## Calculated density of states near the Fermi level and maximum atomic spin moment of point defects in crystals that contain cobalt

For 12 point defects in crystals that contain cobalt, the density of states near the Fermi level and maximum atomic spin moment were calculated with LDA using VASP, and the results are collected in the following table. All structures had first been relaxed using PBEsol, and these calculations start from the relaxed geometries.

\begin{tabular}{lrrrr}
\hline
crystal & crystal structure & defect & DOS within 0.4 eV of the Fermi level (states/eV per atom) & max. spin moment of an atom (μB) \\
\hline
CoSi2 & fluorite & Mn-doped, cell of 24 atoms & 0.4 & 0.55 \\
ThCo2Si2 & I4/mmm & As-doped, cell of 25 atoms & 0.8 & 0.53 \\
GaCo & CsCl type & Sn-doped, cell of 32 atoms & 0.7 & 0.05 \\
CaCo2As2 & I4/mmm & 10\% Cu & 0.7 & 0.56 \\
Co7Cu3 & Amm2 & 7.14\% Ni & 1.0 & 1.53 \\
Fe3Co2Ni & P4/mmm & Ni vacancy, cell of 23 atoms & 1.1 & 2.64 \\
Mn3Fe3Co2 & P-4m2 & 16.7\% Ni & 1.4 & 2.41 \\
Ba3SrCo4O12 & Pm & 25\% Fe & 0.4 & 1.88 \\
Fe2Co3Cu3 & P4mm & 16.7\% Zn & 1.0 & 2.50 \\
MnFeCo2Ni4 & Pmm2 & 25\% Cu & 1.1 & 2.91 \\
Fe3CoNi4Pd4 & Pmm2 & 16.7\% Mn & 1.0 & 3.03 \\
CoSi & CsCl type & In-doped, cell of 32 atoms & 0.6 & 0.00 \\
\hline
\end{tabular}

In this set, Fe3CoNi4Pd4 with 16.7% Mn stands at the top in maximum atomic spin moment, with 3.03 μB, and In-doped CoSi at the bottom, with 0.00 μB. Crystals with a larger maximum atomic spin moment tend to have a higher density of states near the Fermi level as well, although the relation is not strict. The comparison of Ba3SrCo4O12 with 25% Fe with As-doped ThCo2Si2 runs against this pattern. Although Ba3SrCo4O12 with 25% Fe has a larger maximum atomic spin moment (1.88 μB versus 0.53 μB), its density of states near the Fermi level of 0.4 states/eV per atom is lower than that of As-doped ThCo2Si2 (0.8 states/eV per atom). If the table is divided into the 5 crystals that contain iron and the others, the mean maximum atomic spin moment of the two groups is 2.70 μB and 0.73 μB respectively.